For 8 crystals of space group Imm2 that contain sulfur, the formation energy and mean nearest-neighbour distance were calculated with MACE-MPA-0+D3(BJ), using MACE 0.3.16. The values are collected below. Mean atomic masses are given for comparison. They follow from the formula and are not an output of the calculations.

| crystal | mean atomic mass (u) | formation energy (eV/atom) | mean nearest-neighbour distance (Å) |
|---|---|---|---|
| W2TeS3 | 99 | −0.6834 | 2.458 |
| Zn4CdTe4S | 92 | −0.4551 | 2.538 |
| Ga2SeS2 | 57 | −0.7079 | 2.337 |
| CdHg4Te4S | 146 | −0.1766 | 2.729 |
| In2SeS2 | 75 | −0.5803 | 2.528 |
| Mg2ZnCd2S5 | 50 | −1.0391 | 2.431 |
| Li2Bi2SO3 | 64 | −1.3547 | 2.248 |
| MgZnPbS3 | 66 | −0.8467 | 2.555 |

Sorting by mean nearest-neighbour distance roughly sorts by formation energy as well, in the same direction. MgZnPbS3 and W2TeS3 go the other way. Although the mean nearest-neighbour distance of MgZnPbS3 is larger (2.555 Å versus 2.458 Å), its formation energy of −0.8467 eV/atom is lower than the −0.6834 eV/atom found for W2TeS3. The mean nearest-neighbour distance is largest for CdHg4Te4S (2.729 Å) and smallest for Li2Bi2SO3 (2.248 Å). Not all of these crystals are necessarily possible to make. The calculations do not settle that, and some exist only on paper.